Calculated minimum direct gap and effective electron mass for 9 crystals that contain gallium. Method PBEsol, program SIESTA. The mean atomic mass column comes from the formula, not from the calculations.

<table>
<tr><th>crystal</th><th>minimum direct gap (eV)</th><th>electron mass (mₑ)</th><th>mean atomic mass (u)</th></tr>
<tr><td>Ga5InAs4P2 (R3)</td><td>0.6</td><td>0.06</td><td>69</td></tr>
<tr><td>Ga2CdS4 (spinel)</td><td>1.7</td><td>0.26</td><td>54</td></tr>
<tr><td>YScGaN3 (Cm)</td><td>2.5</td><td>0.50</td><td>41</td></tr>
<tr><td>ScAlGa2N4 (Pm)</td><td>2.8</td><td>0.27</td><td>33</td></tr>
<tr><td>LuGaO3 (Imm2)</td><td>3.1</td><td>0.30</td><td>59</td></tr>
<tr><td>LuGaO3 (R3)</td><td>3.2</td><td>0.33</td><td>59</td></tr>
<tr><td>ScAl2GaN4 (I-4)</td><td>3.3</td><td>0.76</td><td>28</td></tr>
<tr><td>LaYGa2O6 (P4/mmm)</td><td>3.5</td><td>0.51</td><td>46</td></tr>
<tr><td>LaYGa2O6 (I-42m)</td><td>3.7</td><td>0.77</td><td>46</td></tr>
</table>

In most rows a larger effective electron mass goes with a larger minimum direct gap. YScGaN3 vs LuGaO3 (Imm2): the effective electron mass of YScGaN3 is larger (0.50 mₑ vs 0.30 mₑ), its minimum direct gap smaller (2.5 eV vs 3.1 eV). Contrary to the trend. Averaged over the 3 crystals that contain yttrium, the effective electron mass is 0.59 mₑ. Over the rest it is 0.33 mₑ.